**Calculated density and mean nearest-neighbour distance of crystals that contain germanium**

Calculations with PBEsol+D3, carried out in SIESTA, provide the density and mean nearest-neighbour distance of the 12 crystals that contain germanium listed in the table below. Unlike the other columns, the mean atomic mass is not calculated but is determined by the formula alone.

| crystal | structure | density (g/cm³) | mean atomic mass (u) | mean nearest-neighbour distance (Å) |
|---|---|---|---|---|
| Rb2GeSnI6 | P4/mmm | 4.398 | 112.4 | 3.19 |
| GeSnTe2S2 | C2 | 4.803 | 85.1 | 2.42 |
| Rb2GeSnBr6 | P4/mmm | 4.028 | 84.2 | 2.98 |
| ZnGeBr6 | R3 | 4.821 | 77.2 | 2.53 |
| MgCdGe2P4 | I-4 | 3.841 | 50.7 | 2.38 |
| GeS2 | I-42d | 3.421 | 45.6 | 2.26 |
| CsNaGeF6 | F-43m | 3.769 | 38.1 | 2.03 |
| Mg6SiGe2 | Immm | 2.786 | 35.5 | 2.74 |
| GeO2 | P3_121 | 4.473 | 34.9 | 1.77 |
| MgGeN2 | Pna2_1 | 4.367 | 31.2 | 1.92 |
| SiGeO4 | Cmmm | 5.255 | 27.5 | 1.81 |
| Si2GeN4 | P2_1/m | 3.937 | 26.4 | 1.75 |

A tendency can be observed for the mean nearest-neighbour distance to be larger in crystals whose mean atomic mass is higher, though not without exceptions. The tendency does not hold for MgCdGe2P4 and Mg6SiGe2. The mean atomic mass is 50.7 u for MgCdGe2P4 and 35.5 u for Mg6SiGe2, but the mean nearest-neighbour distance of MgCdGe2P4, 2.38 Å, is smaller than the 2.74 Å of Mg6SiGe2.